**A look at band gap, electronic permittivity, mean nearest-neighbour distance and density in crystals that contain bromine**

Calculations with PBEsol, run in VASP, supplied the band gap, electronic permittivity, mean nearest-neighbour distance and density of the 16 crystals that contain bromine collected in the table below.

```
crystal               band gap (eV)  electronic relative permittivity  mean nearest-neighbour distance (Å)  density (g/cm³)
LiAg3Br4 (Pm-3m)                0.6                             5.766                               2.8222              6.0
PbBrF (P4/nmm)                  2.5                             5.551                               2.7480              7.8
LaBr2Cl (Pm)                    3.4                             4.418                               2.9933              4.8
Ac2BrClO2 (P4mm)                4.1                             4.343                               2.7338              7.7
LiCuBr2 (Pmn2_1)                1.4                             4.070                               2.4417              4.2
KAgBr2 (Pmmn)                   1.9                             3.860                               2.8756              4.5
YTlBr4 (Cmmm)                   2.8                             3.857                               2.8319              4.5
RbCdBr3 (P6_3/mmc)              2.7                             3.476                               2.9619              4.4
Rb3AgBr4 (Pm-3m)                1.4                             3.392                               3.2829              4.0
Rb2SnBr4Cl2 (I4/mmm)            1.3                             3.378                               2.7995              3.9
NaLiBr2 (P4/mmm)                4.4                             3.187                               2.8520              3.4
NaBrO3 (R3m)                    3.3                             3.086                               1.8292              3.2
LiH2BrO (Cmcm)                  4.5                             3.060                               1.4594              2.8
Ca2BrCl3 (Pm)                   4.8                             3.000                               2.7447              2.6
CsRbIBr (P4/mmm)                3.8                             2.726                               3.6075              3.6
K2BrClO6 (R3m)                  4.3                             2.663                               1.8433              2.9
```

Of all the crystals listed, LiAg3Br4 has the highest electronic permittivity, namely 5.766, and K2BrClO6 the lowest, namely 2.663. There is a general trend linking the two properties. Crystals whose density is higher mostly have an electronic permittivity that is higher too. YTlBr4 and LiCuBr2 go against the tendency: YTlBr4 has the higher density of the two (4.5 g/cm³ against 4.2 g/cm³), while its electronic permittivity is lower (3.857 against 4.070). Another counterexample comes from CsRbIBr and NaBrO3. Although CsRbIBr has a higher density (3.6 g/cm³ versus 3.2 g/cm³), its electronic permittivity is lower than that of NaBrO3, at 2.726 against 3.086.

As a rule, PBEsol yields band gaps somewhat smaller than those obtained by measurement.